The table lists the density and lattice parameter a of 8 crystals of space group I-42d that contain sulfur, calculated with MACE-MPA-0+D3(BJ) in MACE 0.3.16.

```
crystal  density (g/cm³)  a (Å)
AlCuS2               3.5   5.28
SnS2                 3.9   5.50
CuInS2               4.8   5.51
Ga2GeS               4.6   5.65
AlAgS2               4.0   5.77
AgGaS2               4.7   5.77
InAgS2               4.9   5.91
Lu2MgS4              6.4   7.97
```

Crystals with a higher density tend to have a larger lattice parameter a as well. An exception to this tendency is CuInS2: its density is higher than that of AlAgS2 (4.8 g/cm³ against 4.0 g/cm³), yet its lattice parameter a is smaller (5.51 Å against 5.77 Å). The largest lattice parameter a in the table is found for Lu2MgS4 (7.97 Å), the smallest for AlCuS2 (5.28 Å).